## Table of Young's modulus, bulk modulus and transverse speed of sound for crystals that contain indium

Below are calculated values of Young's modulus, bulk modulus and transverse speed of sound for 13 crystals that contain indium. The calculations used SevenNet-l3i5 in SevenNet 0.13.0.

```
crystal                    Young's modulus (GPa)  bulk modulus (GPa)  transverse speed of sound (km/s)
Al2Ga3InN6 (P31m)                            227                 167                               4.1
AlInO3 (cubic perovskite)                    224                 192                               3.7
ZnIn2SiO6 (R-3)                              168                 142                               3.2
ScAlGaInO6 (Cm)                              164                 139                               3.6
AlInCu2O4 (P2/m)                             142                 150                               3.0
Ga2InBiO6 (R-3)                              141                 148                               2.6
Zn2GaIn3O8 (Cm)                              135                 145                               2.8
ScIn2Cu3O6 (C2/m)                             98                 122                               2.5
Al10GaInAs12 (Amm2)                           79                  63                               2.8
Al2GaInSbN3 (P1)                              66                  62                               2.2
Al3GaIn2Sb3As3 (Cm)                           55                  51                               2.1
In2SbP (R-3m)                                 48                  59                               1.7
Ga2In3Sb3As2 (R3m)                            41                  40                               1.7
```

The highest bulk modulus here is 192 GPa, for AlInO3. The lowest is 40 GPa, for Ga2In3Sb3As2. Where the bulk modulus is higher, the Young's modulus is mostly higher too. Compare AlInCu2O4 with ZnIn2SiO6. The bulk modulus of AlInCu2O4 is higher, at 150 GPa versus 142 GPa. Its Young's modulus, at 142 GPa versus 168 GPa, is lower all the same. The mean bulk modulus is 53 GPa for the 4 crystals that contain antimony. It is 141 GPa for the remaining ones.